The table lists the maximum gap near the Fermi level and defect formation energy of 7 point defects in crystals that contain magnesium. All values were calculated with PBEsol in GPAW 26.7.0.

| crystal | crystal structure | defect | max. gap near the Fermi level (eV) | defect formation energy (eV) |
|---|---|---|---|---|
| MgPbO2 | P4/nmm | Mg-on-Pb antisite, cell of 32 atoms | 2.050 | -2.104 |
| MgZn2CdO4 | P3m1 | Zn-on-Cd antisite, cell of 32 atoms | 0.601 | -1.066 |
| MgSe | wurtzite | Se vacancy, cell of 35 atoms | 1.816 | 1.455 |
| CaMg3H8 | Immm | Mg vacancy (site 2 of 2), cell of 23 atoms | 1.698 | 3.076 |
| Mg3ZnO4 | C2/m | Zn vacancy, cell of 31 atoms | 3.602 | 5.236 |
| Mg2SiGeO6 | R3 | Si-on-Mg antisite (site 2 of 2), cell of 40 atoms | 3.009 | 5.719 |
| Mg3CdF8 | Pmmm | F vacancy (site 2 of 4), cell of 35 atoms | 4.121 | 6.100 |

At the top of the range in maximum gap near the Fermi level stands the F vacancy in Mg3CdF8, with 4.121 eV. At the bottom stands the Zn-on-Cd antisite in MgZn2CdO4, with 0.601 eV. Most crystals with a higher defect formation energy also have a larger maximum gap near the Fermi level. The rule is not strict. Compare the Mg vacancy in CaMg3H8 with the Mg-on-Pb antisite in MgPbO2. The defect formation energy is higher for the Mg vacancy in CaMg3H8 (3.076 eV) than for the Mg-on-Pb antisite in MgPbO2 (-2.104 eV). Still, the maximum gap near the Fermi level of the Mg vacancy in CaMg3H8 is smaller, at 1.698 eV against 2.050 eV.